### Computed values of band gaps for crystals that contain tellurium

The table below lists the band gaps of 9 crystals that contain tellurium, as I calculated them with LDA in Quantum ESPRESSO. All calculations start from structures that I relaxed earlier with rVV10. The mean atomic mass in the table is not a calculated result. It follows from the formula.

```
crystal    structure  band gap (eV)  mean atomic mass (u)
TeH4CN2       P2_1/c          2.787                    21
Mo2TeSeS2       P3m1          0.000                    77
NbTe2            R3m          0.000                   116
MoTe2            R3m          0.679                   117
ZnPbTeSe         R3m          0.769                   120
V2Pb2Te5       P-3m1          0.000                   128
WTeSe          P-3m1          0.579                   130
CdPbTeSe         R3m          0.755                   132
WTe2       CdI2 type          0.000                   146
```

Sorting the crystals by mean atomic mass does not bring their band gap into any recognisable order. With LDA, calculated band gaps usually come out smaller than measured values.